For 10 crystals of space group Cm, formation energy, volume per atom and density as calculated with PBE using the unnamed code. Mean atomic mass follows from the formula, not from the calculations.

| crystal | formation energy (eV/atom) | volume per atom (Å³) | density (g/cm³) | mean atomic mass (u) |
|---|---|---|---|---|
| La6MgIn | −0.1427 | 33.77 | 5.978 | 121.57 |
| MgHg5S6 | −0.3573 | 26.23 | 6.433 | 101.63 |
| ZnHgS2 | −0.4595 | 23.31 | 5.878 | 82.52 |
| Al8Cu4AgIr3 | −0.3521 | 15.17 | 7.899 | 72.16 |
| Ge2Sn5C5 | 0.8169 | 18.88 | 5.857 | 66.57 |
| AlWN2 | −0.4749 | 9.64 | 10.283 | 59.71 |
| ZnCdCu2O4 | −0.7302 | 13.05 | 5.867 | 46.11 |
| HfNbSiGeO8 | −2.4287 | 11.92 | 5.804 | 41.68 |
| ZnGeO3 | −1.3913 | 11.43 | 5.404 | 37.20 |
| Al4Si2GeSnO14 | −2.4837 | 11.12 | 3.931 | 26.34 |

Of all entries, Ge2Sn5C5 has the highest formation energy and Al4Si2GeSnO14 the lowest formation energy, with 0.8169 eV/atom and −2.4837 eV/atom. On the whole, the higher the mean atomic mass, the higher the formation energy.

An exception is MgHg5S6: its mean atomic mass is higher than that of Ge2Sn5C5 (101.63 u against 66.57 u), yet its formation energy is lower (−0.3573 eV/atom against 0.8169 eV/atom). Mean formation energy: −1.7585 eV/atom for the 4 crystals that contain oxygen, −0.1616 eV/atom for the rest.